The table below lists the work function and density of states near the Fermi level of 8 films that contain nitrogen, all calculated with rev-vdW-DF2 in CP2K 2026.2. Before these calculations, the crystal structures had been relaxed with PBEsol.

| crystal | crystal structure | film | work function (eV) | DOS within 0.2 eV of the Fermi level (states/eV per atom) |
|---|---|---|---|---|
| HfTaCN(11-20) | R3m | 9.5 Å | 3.805 | 0.31 |
| TaNbN(11-20) | P3m1 | 6.2 Å | 3.929 | 0.77 |
| HfTiN(010) | Cmmm | 14.9 Å | 3.663 | 0.76 |
| WMoN2(100) | Imm2 | 5.7 Å | 4.654 | 0.39 |
| Zr2HfN3(10-10) | P-3m1 | 11.1 Å | 4.111 | 0.39 |
| Ti2CN(10-10) | R-3m | 3.5 Å | 3.526 | 0.38 |
| Hf2W2N5(010) | C2/m | 4.3 Å | 3.197 | 0.37 |
| Ti2N(001) | I4_1/amd | 4.4 Å | 3.514 | 0.56 |

Looking down the column, TaNbN(11-20) has the highest density of states near the Fermi level in the table (0.77 states/eV per atom), while HfTaCN(11-20) has the lowest (0.31 states/eV per atom). A first guess might be that density of states near the Fermi level and work function go together, but in this table they show no clear relation.